Let's look at 16 crystals of space group Cm that contain oxygen. We use VASP 6.6.1 with r2SCAN to calculate their band gaps, and the table sums them up. We take the crystal structures as relaxed beforehand with PBEsol, and compute everything here on top of them. We work out the mean atomic mass from the formula, so it isn't a result of the calculations.

| crystal | band gap (eV) | mean atomic mass (u) |
|---|---|---|
| Mn3TlAuO8 | 0.0 | 53.40 |
| Mg2SiGeO6 | 4.1 | 24.53 |
| Lu2AlGaO6 | 2.8 | 54.26 |
| Y2SiGeO7 | 5.1 | 35.50 |
| NbVO4 | 0.0 | 34.64 |
| LaTi2SbO6 | 0.0 | 45.24 |
| MgZn3Cd2O6 | 0.9 | 45.10 |
| Mg3CuO4 | 0.0 | 25.06 |
| ZrTi3S7O | 0.7 | 39.60 |
| CdSnO2 | 1.4 | 65.78 |
| ZrTi3O8 | 2.7 | 30.23 |
| RuWMoO8 | 0.0 | 46.26 |
| Ir2WMoO10 | 0.0 | 58.87 |
| La2TaAsO8 | 2.7 | 55.14 |
| TiV2AgO6 | 0.3 | 35.36 |
| ZrSn2Pb3O9 | 3.5 | 72.95 |

Mean atomic mass goes up and down with no clear relation to band gap in these crystals.